All the values in the table below come from calculations, not measurements: PBEsol in the unnamed code was used to work out the change in volume per atom and distance to the site's neighbours of 13 indium-doped crystals that contain nitrogen.

\begin{tabular}{lrrrr}
\hline
crystal & crystal structure & defect & change in volume (\%) & mean distance to neighbours (Å) \\
\hline
Mg3BN3 & P6\_3/mmc & In-doped, cell of 56 atoms & 2.33 & 1.9229 \\
Zn3N2 & Ia-3 & In-doped, cell of 40 atoms & 2.33 & 2.1866 \\
AlN & wurtzite & In-doped, cell of 48 atoms & 1.73 & 2.1028 \\
Al3GaP2N2 & P3m1 & In-doped, cell of 32 atoms & 1.78 & 2.2052 \\
Si3N4 & P31c & In-doped, cell of 28 atoms & 4.76 & 2.0352 \\
TaMoN2 & P-6 & In-doped, cell of 36 atoms & 1.46 & 2.2378 \\
PtN2 & Pa-3 & In-doped, cell of 48 atoms & 1.47 & 2.1795 \\
CuBC4N4 & P-43m & In-doped, cell of 40 atoms & 2.82 & 2.0666 \\
Al4Ga2P3N3 & P3m1 & In-doped, cell of 48 atoms & 0.83 & 2.4251 \\
SiGe3Sn2N8 & Cm & In-doped, cell of 28 atoms & 2.80 & 2.1708 \\
MgGeN2 & Pna2\_1 & In-doped, cell of 32 atoms & 2.62 & 2.1061 \\
Mg2PN3 & Cmc2\_1 & In-doped, cell of 48 atoms & 1.93 & 2.3140 \\
ZnSiN2 & I-42d & In-doped, cell of 32 atoms & 2.71 & 2.1492 \\
\hline
\end{tabular}

Of the crystals in the table, In-doped Si3N4 has the largest change in volume per atom, at 4.76 %, and In-doped Al4Ga2P3N3 has the smallest, at 0.83 %. There is a tendency here: the larger the distance to the site's neighbours, the smaller the change in volume per atom. It does not hold for every pair. Compared with In-doped AlN, In-doped Zn3N2 has the larger distance to the site's neighbours (2.1866 Å against 2.1028 Å), yet its change in volume per atom of 2.33 % is larger than the 1.73 % of In-doped AlN. The same thing happens with In-doped SiGe3Sn2N8 and In-doped Mg3BN3. Although In-doped SiGe3Sn2N8 has a larger distance to the site's neighbours than In-doped Mg3BN3 (2.1708 Å versus 1.9229 Å), its change in volume per atom is larger (2.80 % versus 2.33 %). The 3 crystals that contain silicon have a mean change in volume per atom of 3.42 %, while the rest have a mean of 1.93 %.